Computed values of maximum atomic spin moment and density across crystals of space group I4/mmm that contain platinum

For 7 crystals of space group I4/mmm that contain platinum, the maximum atomic spin moment and density were calculated with PBEsol using VASP. The results are collected in the following table. The column for mean atomic mass is computed from the formula of each crystal and is independent of the method used.

\begin{tabular}{lrrr}
\hline
crystal & max. spin moment of an atom (μB) & density (g/cm³) & mean atomic mass (u) \\
\hline
Mn2CoNi12Pt & 3.2 & 10.1 & 66.8 \\
Fe4Pt & 2.7 & 11.5 & 83.7 \\
Co2PtMo & 0.9 & 13.5 & 102.2 \\
MnFeNi2Pt4 & 3.5 & 15.8 & 126.1 \\
Al2NiPt5 & 0.3 & 16.1 & 136.0 \\
Fe2NiPt5 & 3.1 & 17.2 & 143.2 \\
CoPt2 & 1.9 & 18.2 & 149.7 \\
\hline
\end{tabular}

Sorted by density, the crystals appear in exactly the same order as when sorted by mean atomic mass. Of the crystals in the table, CoPt2 has the highest density at 18.2 g/cm³, and Mn2CoNi12Pt the lowest at 10.1 g/cm³.